Effective hole mass and band gap in crystals that contain molybdenum

For 18 crystals that contain molybdenum, the effective hole mass and band gap given below were calculated with rev-vdW-DF2, using VASP 6.6.1. The column of mean atomic mass depends only on the formula of each crystal, not on the calculations.

```
crystal,structure,hole mass (mₑ),band gap (eV),mean atomic mass (u)
WMoO4,P-3m1,0.516,0.393,57
W3MoSe8,P-6m2,0.952,0.888,107
WMo3Te3Se5,P3m1,1.367,0.459,104
WMoTe4,Cm,1.518,0.812,132
WMo3Te2S6,Pm,1.002,0.773,77
W2MoSe2S4,Cm,0.796,0.945,83
WMoS6,P4cc,0.939,0.837,59
WMo3S12,P4,0.912,0.827,54
W3MoSe8,Pmm2,0.918,0.881,107
Mo4Te4Se3S,Pm,1.161,0.321,97
MoS3,Pnma,0.949,0.636,48
W3MoTe3SeS4,Pm,1.243,0.625,103
WMoTe3S,Pmc2_1,1.663,0.621,116
WMo3Se8,Pmm2,0.979,0.845,92
WMo3Te5Se3,Pm,1.713,0.753,112
Mo4Te3Se5,Pm,1.403,0.696,97
WMo3Se8,P-6m2,1.016,0.816,92
WMo3TeSe3S4,Pm,1.002,0.748,80
```

Crystals with a higher mean atomic mass generally have a larger effective hole mass as well. Contrary to this tendency, the effective hole mass of W3MoSe8 (Pmm2) (0.918 mₑ) is smaller than that of WMo3Se8 (P-6m2) (1.016 mₑ), even though the mean atomic mass of W3MoSe8 (Pmm2) (107 u) is higher than that of WMo3Se8 (P-6m2) (92 u). W3MoSe8 (P-6m2) and Mo4Te4Se3S also run counter to the tendency. Although W3MoSe8 (P-6m2) has the higher mean atomic mass, at 107 u compared with 97 u, its effective hole mass of 0.952 mₑ is smaller than the 1.161 mₑ of Mo4Te4Se3S. Of the crystals listed, WMo3Te5Se3 has the largest effective hole mass (1.713 mₑ) and WMoO4 the smallest (0.516 mₑ).